Computed elastic constant C12, refractive index and longitudinal speed of sound for crystals of space group I-4

The table brings together 13 crystals of space group I-4 and their elastic constant C12, refractive index and longitudinal speed of sound, every figure the result of a calculation with PBEsol, run in the unnamed code.

| crystal | C12 (GPa) | long-wavelength refractive index | longitudinal speed of sound (km/s) |
|---|---|---|---|
| GaPO4 | -9.29 | 1.578 | 4.1 |
| BPO4 | -37.97 | 1.627 | 7.0 |
| SiGe5N8 | 163.86 | 2.366 | 8.0 |
| Al4SeC2S | 78.73 | 2.660 | 7.8 |
| LiAl2AgTe4 | 30.31 | 2.751 | 3.5 |
| GaAgSiSe4 | 19.11 | 2.804 | 3.4 |
| Al4GaP5 | 54.91 | 2.955 | 7.4 |
| MgGa2Te4 | 17.22 | 3.046 | 3.1 |
| HfSi4C5 | 131.17 | 3.098 | 8.2 |
| Mg2GeSnP4 | 49.60 | 3.102 | 5.6 |
| MgZnSiGeP4 | 58.43 | 3.229 | 6.4 |
| AlAgSiTe4 | 23.27 | 3.276 | 3.3 |
| Cd2SiGeP4 | 58.38 | 3.451 | 5.5 |

No crystal in the table has an elastic constant C12 above that of SiGe5N8, which comes to 163.86 GPa, and none falls below that of BPO4, at -37.97 GPa. On the whole, crystals with a higher elastic constant C12 also have a higher longitudinal speed of sound, though the rule is not strict.

One pair that breaks the pattern is LiAl2AgTe4 and BPO4. Although LiAl2AgTe4 has a higher elastic constant C12 (30.31 GPa, compared with -37.97 GPa for BPO4), its longitudinal speed of sound is lower (3.5 km/s, compared with 7.0 km/s). Those 6 crystals that contain silicon come out at 75.70 GPa for the mean elastic constant C12, and the remaining crystals at 26.22 GPa.